### Results for sheets that contain tellurium: mean nearest-neighbour distance and work function

Calculated mean nearest-neighbour distance and work function for 11 sheets that contain tellurium are given in the table. The calculations used PBE+D3(BJ) as implemented in GPAW 26.7.0.

| crystal | form | mean nearest-neighbour distance (Å) | work function (eV) |
|---|---|---|---|
| WTeC | single layer | 2.3179 | 4.242 |
| FeTe | 4 layers | 2.5574 | 4.294 |
| WTe2 | 3 layers | 2.7417 | 4.354 |
| VTe2 | 4 layers | 2.6736 | 4.596 |
| MoTeSe | 2 layers | 2.5951 | 4.617 |
| Fe2TeSe | 2 layers | 2.4391 | 4.724 |
| WMoTe2S2 | single layer | 2.5293 | 4.775 |
| TiTe2 | parallel, Te over Te | 2.7520 | 4.795 |
| NbTeSe | 2 layers | 2.6547 | 4.976 |
| ZrTeSe | 2 layers | 2.7482 | 5.023 |
| Ge2P2Te | 3 layers | 2.4321 | 5.050 |

At the upper end of the work function values is Ge2P2Te with 5.050 eV. At the lower end is WTeC with 4.242 eV. Comparing the mean nearest-neighbour distance with the work function across the table, no consistent relation emerges.